Here are 7 crystals that contain indium, and for each one we've got the bulk modulus, transverse speed of sound and maximum zone-centre phonon frequency without LO shift, computed with PBEsol using VASP.

```
crystal,structure,bulk modulus (GPa),transverse speed of sound (km/s),"max. phonon at Γ, no LO shift (cm⁻¹)"
LuSc2InN4,P2/m,195.91,4.2,609.9
ZnIn4CdO8,F-43m,144.49,2.7,614.9
TiInCu2,Heusler,135.51,2.5,218.5
InAuSb,P4/nmm,79.08,1.1,137.6
AlGa2In3Sb6,C222,46.73,2.1,299.4
GaIn2Bi3,I-4m2,37.61,1.4,174.3
ZrInAgTe3,P2_1/m,32.78,1.7,205.5
```

Roughly speaking, crystals with a higher transverse speed of sound tend to have a higher bulk modulus too. It doesn't hold for ZrInAgTe3 compared with InAuSb. Its transverse speed of sound is higher (1.7 km/s against 1.1 km/s), yet its bulk modulus, at 32.78 GPa, is lower than that of InAuSb, at 79.08 GPa.